# Calculated formation energy, minimum direct gap and density of crystals of three elements

Using PBE+D3 in SIESTA 5.4.2, the formation energy, minimum direct gap and density were calculated for 9 crystals of three elements, and these values make up the table below.

```
crystal   structure  formation energy (eV/atom)  minimum direct gap (eV)  density (g/cm³)
Bi2SeO2        R-3m                      −0.733                     1.45            8.479
LaGaO3         R-3c                      −2.783                     3.44            7.048
LiBiO3         R-3c                      −1.185                     0.33            6.966
BaAg2S2       P-3m1                      −1.037                     1.11            5.789
SiGeO4         Cmmm                      −2.079                     2.34            5.114
GaInSe2       P-6m2                      −0.582                     0.30            5.106
AlGa4Sb5        I-4                      −0.175                     0.18            5.098
CsRbF2       P4/mmm                      −2.945                     5.26            4.176
Na6CdBr8      Fm-3m                      −1.769                     3.45            3.548
```

There is a tendency in the table for a higher formation energy to go together with a smaller minimum direct gap, even if not every crystal fits it. When Bi2SeO2 and LiBiO3 are compared, the tendency is reversed: Bi2SeO2 has the higher formation energy, −0.733 eV/atom against −1.185 eV/atom, yet its minimum direct gap is larger, 1.45 eV against 0.33 eV.